Using the unnamed code with PBEsol, we computed the mean nearest-neighbour distance, formation energy and density of states at the Fermi level of 8 crystals that contain germanium. The results are listed in the table. The mean atomic mass was not calculated in the runs. It was worked out from the chemical formula.

| crystal | structure | mean nearest-neighbour distance (Å) | formation energy (eV/atom) | mean atomic mass (u) | DOS at the Fermi level (states/eV per atom) |
|---|---|---|---|---|---|
| ZnGe2H6 | I4/mmm | 1.889 | 0.468 | 24 | 0.13 |
| Si5Ge2Sn2C | Imm2 | 2.318 | 0.305 | 54 | 0.13 |
| CoPtSiGe | Pmn2_1 | 2.343 | −0.540 | 89 | 0.18 |
| Pt2SiGe | P2_1/m | 2.440 | −0.624 | 123 | 0.24 |
| Pd3PtSi2Ge2 | Pm | 2.461 | −0.584 | 89 | 0.23 |
| Si3Ge2Sn3 | R3m | 2.515 | 0.119 | 73 | 0.04 |
| HfTiGe2 | P2_1/m | 2.610 | −0.692 | 93 | 0.19 |
| GeSn | zinc blende | 2.648 | 0.029 | 96 | 0.04 |

Averaged over the 3 crystals that contain tin, the density of states at the Fermi level was 0.07 states/eV per atom. For the other crystals it was 0.19 states/eV per atom. Crystals with a higher density of states at the Fermi level tended to have a lower formation energy. An exception to this was ZnGe2H6: its density of states at the Fermi level (0.13 states/eV per atom) was higher than that of Si3Ge2Sn3 (0.04 states/eV per atom), but its formation energy (0.468 eV/atom) was higher than that of Si3Ge2Sn3 (0.119 eV/atom).